This table gives the band gaps of 10 crystals that contain zinc. The values are results of calculations with HSE06 in VASP. Each structure had first been relaxed with a different method, r2SCAN. The mean atomic mass is not a result of the calculations. It follows directly from the formula.

```
crystal	structure	mean atomic mass (u)	band gap (eV)
ZnPb2TeSe2	I4/mmm	128	0.000
ZnSnP2	I-42d	62	1.695
Zn2Cu2SiSn3P8	C2	56	0.000
MgZn2Cd3O6	P31m	49	1.787
ZnSiCl6	R-3	38	3.699
VZn2N3	Cmc2_1	37	2.348
Zn2As2O7	C2/m	36	4.026
MgZn3O4	R-3m	36	3.360
ScZnGaO4	R3m	35	4.206
Sc3Zn2AlO8	R-3m	30	5.028
```

Consider the 5 crystals that contain oxygen. Their mean band gap is 3.681 eV. The remaining crystals average 1.548 eV. The band gap and the mean atomic mass tend to move in opposite directions. Where the band gap is larger, the mean atomic mass is mostly lower. Compare ZnSnP2 and Zn2Cu2SiSn3P8. The band gap of ZnSnP2 is larger, at 1.695 eV against 0.000 eV. Yet its mean atomic mass is higher: 62 u against 56 u.